Volume per atom, elastic constant C12, transverse speed of sound and Young's modulus of crystals of space group I4mm

For 11 crystals of space group I4mm, the volume per atom, elastic constant C12, transverse speed of sound and Young's modulus were calculated with MACE-MPA-0, using MACE 0.3.16, and are listed in the table.

```
crystal,volume per atom (Å³),C12 (GPa),transverse speed of sound (km/s),Young's modulus (GPa)
Ca4SbAs,29.916,14.08,2.8,63
LaInRh2Sb,22.607,59.92,1.6,60
YBiTeO2,20.222,53.07,2.0,82
ScBiTeO2,18.568,65.56,1.9,72
ZrTaCu,17.637,83.81,1.7,84
CaRu2AsP,17.340,68.87,2.7,128
Pd4SiGe3,15.497,57.56,1.9,91
Ta2NbSiC2,13.982,187.75,2.9,226
TiTa2SiC2,13.536,162.82,2.9,211
Zr2Ta3C2N3,11.543,282.04,3.1,299
HfVCrN3,10.109,198.49,3.2,235
```

On the whole, the elastic constant C12 and the volume per atom move in opposite directions: a higher elastic constant C12 mostly goes with a smaller volume per atom. For ScBiTeO2 and Pd4SiGe3, the relation is reversed. The elastic constant C12 of ScBiTeO2 is higher (65.56 GPa against 57.56 GPa), but its volume per atom is larger (18.568 Å³ against 15.497 Å³). Taking only the 3 crystals that contain carbon, the elastic constant C12 averages 210.87 GPa. The remaining crystals average 75.17 GPa. Among these crystals, Zr2Ta3C2N3 has the highest elastic constant C12 (282.04 GPa) and Ca4SbAs the lowest (14.08 GPa).